### The work function and density of states near the Fermi level of films with (11-20) faces

For 8 films with (11-20) faces, the work function and density of states near the Fermi level were computed with PBE in SIESTA, and the results appear in the table. The atomic positions and cells came from an earlier relaxation with LDA.

| crystal | crystal structure | film | work function (eV) | DOS within 0.2 eV of the Fermi level (states/eV per atom) |
|---|---|---|---|---|
| InNiCu(11-20) | P3m1 | 4.2 Å | 4.3 | 0.69 |
| Ge3C(11-20) | P3m1 | 5.3 Å | 4.7 | 0.59 |
| HfTiTaN3(11-20) | P3m1 | 4.6 Å | 3.3 | 0.56 |
| TaNb2N3(11-20) | – | 9 Å, Ta at the surface | 4.1 | 0.55 |
| ZrHfN2(11-20) | P-6m2 | 9.4 Å | 3.2 | 0.49 |
| CoNiSi4(11-20) | R-3m | 3.7 Å | 4.5 | 0.48 |
| WMoN2(11-20) | P6_3/mmc | 4.2 Å | 3.8 | 0.45 |
| Nb2GaN3(11-20) | – | 9 Å, Ga at the surface | 4.5 | 0.26 |

No crystal in the table exceeded the density of states near the Fermi level of InNiCu(11-20), which came to 0.69 states/eV per atom, and none fell below the 0.26 states/eV per atom of Nb2GaN3(11-20). The densities of states near the Fermi level did not follow the work functions in any evident way. The mean density of states near the Fermi level was 0.46 states/eV per atom for the 5 crystals that contain nitrogen and 0.59 states/eV per atom for the remainder.